## Computed formation energy and volume per atom of crystals of three elements

For 10 crystals of three elements, the formation energy and volume per atom listed in the table are results of calculations carried out with MACE 0.3.16 at the MACE-MPA-0 level.

| crystal | structure | formation energy (eV/atom) | volume per atom (Å³) |
|---|---|---|---|
| ZrHfO4 | P2_1/m | -3.610 | 12.09 |
| K3LiO2 | Pn-3m | -1.075 | 20.25 |
| LuYO3 | R32 | -3.744 | 14.25 |
| Zr2Si3C5 | R3m | -0.020 | 12.96 |
| FeNiB2 | Pmn2_1 | -0.290 | 7.91 |
| InPdSn | P3m1 | -0.276 | 22.29 |
| ZrHf2C3 | Immm | -0.974 | 12.79 |
| YIn3O6 | R3 | -2.197 | 13.69 |
| ScGaN2 | Pmmn | -0.991 | 10.60 |
| In6CS | P-6m2 | 0.428 | 27.45 |

At one end of the range of formation energies stands In6CS with 0.428 eV/atom, at the other LuYO3 with -3.744 eV/atom. The volumes per atom do not follow the formation energies in any recognisable way across these crystals. Averaged over the 4 crystals that contain oxygen, the formation energy is -2.656 eV/atom, while the other crystals average -0.354 eV/atom.